# Results for point defects in crystals that contain oxygen: maximum atomic spin moment and maximum gap near the Fermi level

This table summarises the maximum atomic spin moment and maximum gap near the Fermi level of 10 point defects in crystals that contain oxygen. Each value comes from a DD-r2SCANH calculation run in the unnamed code. The crystal structures were relaxed beforehand with r2SCAN.

\begin{tabular}{lrrrr}
\hline
crystal & crystal structure & defect & max. spin moment of an atom (μB) & max. gap near the Fermi level (eV) \\
\hline
SnO2 & rutile & 3.12\% P & 0.55 & 2.745 \\
Ta2O5 & Cmmm & Y-doped, cell of 28 atoms & 0.63 & 3.050 \\
SrMoO4 & I4\_1/a & K-doped, cell of 48 atoms & 0.13 & 5.512 \\
LaTaO4 & Cmc2\_1 & Ba-doped, cell of 24 atoms & 0.67 & 3.414 \\
Al2O3 & Pbcn & Zn-doped, cell of 40 atoms & 0.37 & 6.675 \\
WO3 & P6/mmm & 11.1\% Ti & 0.44 & 1.155 \\
ZrSiO4 & I4\_1/amd & Cr-doped, cell of 48 atoms & 1.65 & 5.009 \\
Ca2SnO4 & Pbam & C-doped, cell of 56 atoms & 1.25 & 3.940 \\
GeO2 & Pbcn & In-doped, cell of 24 atoms & 0.33 & 3.285 \\
Ta2NiO6 & P4\_2/mnm & Al-doped, cell of 36 atoms & 1.75 & 3.290 \\
\hline
\end{tabular}

The maximum atomic spin moment does not appear to follow the maximum gap near the Fermi level in any consistent way here. For In-doped GeO2, the maximum gap near the Fermi level is 3.285 eV and the maximum atomic spin moment 0.33 μB. For Al-doped Ta2NiO6, the figures are 3.290 eV and 1.75 μB, so a similar maximum gap near the Fermi level comes with a clearly different maximum atomic spin moment.